Films that contain cadmium: electron affinity and mean nearest-neighbour distance

Below are the electron affinity and mean nearest-neighbour distance of 13 films that contain cadmium. All values were calculated with PBEsol in the unnamed plane-wave code.

```json
[
  {"crystal": "Zn4CdS5(11-20)", "crystal structure": "R3m", "film": "7.7 Å", "electron affinity (eV)": 3.85, "mean nearest-neighbour distance (Å)": 2.289},
  {"crystal": "Cd5TeSeS3(11-20)", "crystal structure": "R3m", "film": "8.5 Å", "electron affinity (eV)": 4.26, "mean nearest-neighbour distance (Å)": 2.524},
  {"crystal": "Mg2CdHgTe4(11-20)", "crystal structure": "P3m1", "film": "11.4 Å", "electron affinity (eV)": 3.93, "mean nearest-neighbour distance (Å)": 2.759},
  {"crystal": "CdSiP2(110)", "crystal structure": "I-42d", "film": "10.0 Å", "electron affinity (eV)": 4.45, "mean nearest-neighbour distance (Å)": 2.296},
  {"crystal": "CdPbSeS(11-20)", "crystal structure": "R3m", "film": "4.2 Å", "electron affinity (eV)": 3.53, "mean nearest-neighbour distance (Å)": 2.568},
  {"crystal": "Cd4PbS5(010)", "crystal structure": "C2/m", "film": "5.8 Å", "electron affinity (eV)": 4.67, "mean nearest-neighbour distance (Å)": 2.636},
  {"crystal": "CdS(110)", "crystal structure": "zinc blende", "film": "18.5 Å", "electron affinity (eV)": 4.66, "mean nearest-neighbour distance (Å)": 2.494},
  {"crystal": "Ca3CdO4(110)", "crystal structure": "P4/mmm", "film": "4.8 Å", "electron affinity (eV)": 2.23, "mean nearest-neighbour distance (Å)": 2.299},
  {"crystal": "Ga4CdBi4S(010)", "crystal structure": "R3m", "film": "4.4 Å", "electron affinity (eV)": 3.70, "mean nearest-neighbour distance (Å)": 2.587},
  {"crystal": "CdSiBi2(110)", "crystal structure": "I-42d", "film": "11.5 Å", "electron affinity (eV)": 4.16, "mean nearest-neighbour distance (Å)": 2.712},
  {"crystal": "MgZnCd2S4(11-20)", "crystal structure": "P3m1", "film": "6.0 Å", "electron affinity (eV)": 3.73, "mean nearest-neighbour distance (Å)": 2.376},
  {"crystal": "CdSiN2(010)", "crystal structure": "Pna2_1", "film": "16.7 Å", "electron affinity (eV)": 4.19, "mean nearest-neighbour distance (Å)": 1.850},
  {"crystal": "Zn2Cd2TeS3(11-20)", "crystal structure": "P3m1", "film": "4.0 Å", "electron affinity (eV)": 3.40, "mean nearest-neighbour distance (Å)": 2.337}
]
```

The mean nearest-neighbour distance does not follow the electron affinity in any clear way for these crystals. Among these crystals, the electron affinity is largest for Cd4PbS5(010) (4.67 eV) and smallest for Ca3CdO4(110) (2.23 eV).